## Electron affinity, band gap and surface energy of films with (110) faces that contain oxygen

The electron affinity, band gap and surface energy shown for the following 9 films with (110) faces that contain oxygen were obtained by calculation, with PBEsol as the method and CP2K as the code.

```
crystal         crystal structure    film  electron affinity (eV)  band gap (eV)  surface energy (J/m²)
NbCoO4(110)                  C2/m   3.6 Å                     5.5          0.414                    0.8
TiSiO4(110)                  Imm2   9.7 Å                     5.3          0.867                    1.3
CdO(110)              zinc blende   5.4 Å                     4.8          0.784                    0.8
ZnMoO4(110)                  P2/c   3.6 Å                     4.8          3.022                    0.7
NbNO(110)                  I4_1md   5.6 Å                     4.6          1.861                    1.2
TiO2(110)                I4_1/amd   6.7 Å                     4.3          2.175                    1.4
Ta2O5(110)                   Cmmm   7.4 Å                     4.0          2.708                    0.7
Ba2CaMoO6(110)              Fm-3m  11.8 Å                     3.0          2.087                    1.0
Y2Si2O7(110)                 C2/m  10.7 Å                     2.2          4.286                    1.0
```

Of all entries, Y2Si2O7(110) shows the smallest electron affinity, 2.2 eV, while NbCoO4(110) shows the largest, 5.5 eV. In most cases, a crystal whose band gap is larger has a smaller electron affinity. Compare ZnMoO4(110) with Ba2CaMoO6(110): the band gap is 3.022 eV for ZnMoO4(110) and 2.087 eV for Ba2CaMoO6(110), so ZnMoO4(110) has the larger band gap. Its electron affinity, however, is larger, 4.8 eV against 3.0 eV.